Calculated band gaps of crystals that contain nitrogen

Calculations with PBEsol in ABINIT 10.8.3 were made for 9 crystals that contain nitrogen, and the band gaps obtained from them are listed below. Relaxation of the crystal structures had been carried out earlier, with PBE. Unlike the other columns, the mean atomic mass was not calculated but taken from the chemical formula.

| crystal | structure | mean atomic mass (u) | band gap (eV) |
|---|---|---|---|
| AlGaInN3 | P3m1 | 42.26 | 0.7 |
| ScAl3N4 | Cm | 22.74 | 3.5 |
| Al2PN | P3m1 | 24.74 | 0.0 |
| Sc5Al3N8 | Pm | 26.11 | 0.4 |
| YScN2 | P4/mmm | 40.47 | 0.0 |
| Al2Ga3BN6 | P3m1 | 29.83 | 2.6 |
| Si3N4 | P6_3/m | 20.04 | 4.1 |
| Zr2CN | P4/mmm | 52.12 | 0.0 |
| YInN2 | P4/mmm | 57.94 | 0.0 |

Crystals with a larger band gap tended to have a lower mean atomic mass. This did not hold for AlGaInN3 and Al2PN. The band gap of AlGaInN3 was larger (0.7 eV against 0.0 eV), while its mean atomic mass was higher (42.26 u against 24.74 u).